Crystals that contain indium: calculated volume per atom and density

Using UPET with PET-OMat-S+D3(BJ), we obtained the volume per atom and density of 16 crystals that contain indium, listed below. We list the mean atomic mass for reference. It follows from the formula.

| crystal | volume per atom (Å³) | mean atomic mass (u) | density (g/cm³) |
|---|---|---|---|
| InTeI (P2_1/c) | 35.3 | 123.1 | 5.8 |
| In2TeSe (R3m) | 32.1 | 109.1 | 5.6 |
| In6TeSe4S (Cm) | 26.3 | 97.0 | 6.1 |
| Al3In3Sb5P (Cm) | 30.2 | 88.8 | 4.9 |
| In2AsP (R3m) | 27.0 | 83.9 | 5.1 |
| Ga7InSe7S (P3m1) | 24.7 | 74.2 | 5.0 |
| AlGa2InAs4 (P-42m) | 24.2 | 72.6 | 5.0 |
| GaInAsP (Cm) | 24.2 | 72.6 | 5.0 |
| In2O3 (R-3c) | 13.0 | 55.5 | 7.1 |
| GaIn3O6 (R3) | 12.2 | 51.0 | 7.0 |
| AlInSn2O6 (R3) | 12.5 | 47.5 | 6.3 |
| ScInN2 (P-3m1) | 12.0 | 46.9 | 6.5 |
| ScGa2InO6 (P3m1) | 11.8 | 39.5 | 5.6 |
| MgGaInO4 (R3m) | 11.9 | 39.0 | 5.5 |
| Sc3InN4 (P2_1/m) | 11.6 | 38.2 | 5.5 |
| Al2InN3 (Cm) | 12.0 | 35.1 | 4.9 |

Among these crystals, InTeI has the largest volume per atom (35.3 Å³) and Sc3InN4 the smallest (11.6 Å³). As a general tendency, the volume per atom is larger in crystals whose mean atomic mass is higher. Compare ScGa2InO6 and Al2InN3: the mean atomic mass is higher for ScGa2InO6 (39.5 u against 35.1 u), while the volume per atom of ScGa2InO6 is smaller (11.8 Å³ against 12.0 Å³). For the 3 crystals that contain tellurium, the volume per atom averages 31.2 Å³. The other crystals average 17.5 Å³.